**The density of states near the Fermi level and surface energy of films with (010) faces**

Using rev-vdW-DF2 as implemented in CP2K, the density of states near the Fermi level and surface energy were computed for 6 films with (010) faces. The table summarizes these values.

```
crystal,crystal structure,film,DOS within 0.2 eV of the Fermi level (states/eV per atom),surface energy (J/m²)
Hf2TaC3(010),Immm,9.1 Å,0.21,2.052
HfTiN2(010),Pmmn,8.8 Å,0.44,1.837
Pt2SiGe(010),Pmc2_1,12.0 Å,0.49,1.885
ZrTi2N3(010),Immm,8.8 Å,0.49,1.658
PdSn(010),Pnma,7.9 Å,0.50,1.138
WMo(010),Cmmm,8.9 Å,0.83,3.338
```

For the crystals listed, the density of states near the Fermi level and the surface energy appear to vary independently of each other. In this set, WMo(010) stands at the top in surface energy, with 3.338 J/m², and PdSn(010) at the bottom, with 1.138 J/m².